The following table gives calculated values for the band gaps of 16 crystals of three elements. The calculations were carried out in VASP with TASK. The crystal structures used here had previously been relaxed with r2SCAN. The column of mean atomic masses requires no calculation of this kind, since it is determined by the formula alone.

```
crystal                    band gap (eV)  mean atomic mass (u)
ZnSiO3 (R-3)                         5.9                    28
VSnO4 (P-42_1m)                      0.6                    39
K3AsS4 (I-42m)                       3.3                    40
RbZnF3 (cubic perovskite)            6.3                    42
AlGa2P3 (P3m1)                       2.5                    43
ScInN2 (Pmmn)                        2.6                    47
CdSnO3 (R3c)                         2.4                    56
MnCr3Ga2 (Amm2)                      0.0                    58
MgHgO2 (R-3m)                        2.8                    64
Al4RuOs (Pmc2_1)                     0.0                    67
BaMg2As2 (I4/mmm)                    1.6                    67
Ta3VC4 (Pm-3m)                       0.0                    80
Fe2PtSi (F-43m)                      0.0                    84
In4Bi3Sb (P-43m)                     0.0                   151
Hg2TeSe (I-42d)                      0.0                   152
CoNi2Pt12 (I4/m)                     0.0                   168
```

When we compare mean atomic mass and band gap, we find that they tend to move in opposite directions: a higher mean atomic mass mostly goes with a smaller band gap. The trend does not hold for MgHgO2 and VSnO4. Although the mean atomic mass of MgHgO2 is higher (64 u compared with 39 u), its band gap of 2.8 eV is larger than the 0.6 eV of VSnO4.